In this section we compare 10 crystals that contain manganese. With PBEsol in GPAW 26.7.0, we calculate their degree of spin polarisation near the Fermi level, maximum atomic spin moment and density of states near the Fermi level, which the table lists. Unlike the other columns, the mean atomic mass is not a calculated result but follows from the formula.

```
crystal     structure  degree of spin polarisation (%)  mean atomic mass (u)  max. spin moment of an atom (μB)  DOS within 0.2 eV of the Fermi level (states/eV per atom)
NaMnSb         P4/nmm                            18.50                 66.56                             3.368                                                      0.664
LaMnPS         P4/nmm                             1.59                 64.22                             1.562                                                      0.528
LaMnSi2          Cmcm                            19.75                 62.50                             1.794                                                      0.446
BaMn2P2        I4/mmm                            37.18                 61.83                             1.413                                                      0.631
MnFe2NiGe2       P3m1                            26.19                 61.76                             2.473                                                      0.873
MnReS4           P2/m                            14.74                 61.56                             0.907                                                      0.358
Mn2Co3Ni3        Pmm2                            46.38                 57.84                             2.333                                                      1.383
MnAl2Ru        P4/mmm                            50.06                 52.49                             2.209                                                      0.590
Sc2MnFeSi2      P-4m2                            33.63                 42.81                             1.928                                                      0.912
VMnAl2B2         Amm2                            32.45                 30.24                             0.773                                                      0.438
```

Most crystals follow one pattern here: the larger the maximum atomic spin moment, the higher the density of states near the Fermi level. The trend breaks for NaMnSb and Mn2Co3Ni3. Although the maximum atomic spin moment of NaMnSb is larger (3.368 μB, compared with 2.333 μB for Mn2Co3Ni3), the density of states near the Fermi level of NaMnSb is lower (0.664 states/eV per atom, compared with 1.383 states/eV per atom). The density of states near the Fermi level ranges from 0.358 states/eV per atom for MnReS4 up to 1.383 states/eV per atom for Mn2Co3Ni3.